### Calculated volume per atom, density and band gap of crystals that contain sulfur

This table gives calculated values of volume per atom, density and band gap for 10 crystals that contain sulfur. The calculations were done with PBEsol in Quantum ESPRESSO.

```
crystal    structure  volume per atom (Å³)  density (g/cm³)  band gap (eV)
BaMgS2        P4/mmm                 26.18              3.6          0.799
Li2NbOsS6        R-3                 17.07              4.8          0.000
Sr2PtS2O2     I4/mmm                 17.56              6.3          0.000
CdSn3S4        Pm-3m                 22.54              5.5          0.000
BaSr2S3        P-3m1                 28.26              4.0          2.093
InCuSO           R3m                 14.62              6.4          0.000
Ta3VS10         Amm2                 27.09              4.0          0.322
CdHg3S4          R3m                 25.30              6.9          0.000
Mg2SeS         I-42d                 24.28              2.7          2.824
La2ScAlS6     P4/mmm                 21.02              4.3          0.911
```

There is a tendency here: the larger the band gap, the lower the density. It does not hold for every pair. Compare BaSr2S3 with BaMgS2. Although BaSr2S3 has the larger band gap of the two (2.093 eV and 0.799 eV), its density of 4.0 g/cm³ is higher than the 3.6 g/cm³ of BaMgS2.